**Table of lattice parameter c, formation energy and volume per atom for crystals of space group Cc that contain tellurium**

The table below holds the lattice parameter c, formation energy and volume per atom for 11 crystals of space group Cc that contain tellurium. All values are computed with PET-OMAD-S in UPET.

\begin{tabular}{lrrr}
\hline
crystal & c (Å) & formation energy (eV/atom) & volume per atom (Å³) \\
\hline
Ga2Te3 & 7.912 & -0.269 & 30.5 \\
Ag2HgSnTe3S & 8.827 & -0.113 & 30.4 \\
Zn3CdHgTe5 & 7.661 & -0.338 & 30.4 \\
CdAg2SnTe3S & 8.825 & -0.182 & 30.3 \\
MgAg2SnTe3S & 8.787 & -0.313 & 29.9 \\
ZnBeCdTe3 & 7.422 & -0.358 & 27.7 \\
Pb4TeS3 & 7.390 & -0.484 & 27.5 \\
Ga2TeSeS & 7.126 & -0.516 & 26.6 \\
Zn4Te3S & 8.003 & -0.464 & 25.6 \\
AlGaTeS2 & 7.058 & -0.709 & 25.0 \\
GaCuTeSe & 7.026 & -0.329 & 24.1 \\
\hline
\end{tabular}

Of all the crystals here, Ag2HgSnTe3S has the largest lattice parameter c (8.827 Å) and GaCuTeSe the smallest lattice parameter c (7.026 Å). Most crystals with a larger lattice parameter c also come out with a higher formation energy. Against this tendency, the formation energy of Pb4TeS3 (-0.484 eV/atom) is lower than that of GaCuTeSe (-0.329 eV/atom), although Pb4TeS3 has a larger lattice parameter c (7.390 Å against 7.026 Å). Although AlGaTeS2 (7.058 Å) and GaCuTeSe (7.026 Å) are close in lattice parameter c, their formation energy differs clearly, with -0.709 eV/atom for AlGaTeS2 against -0.329 eV/atom for GaCuTeSe.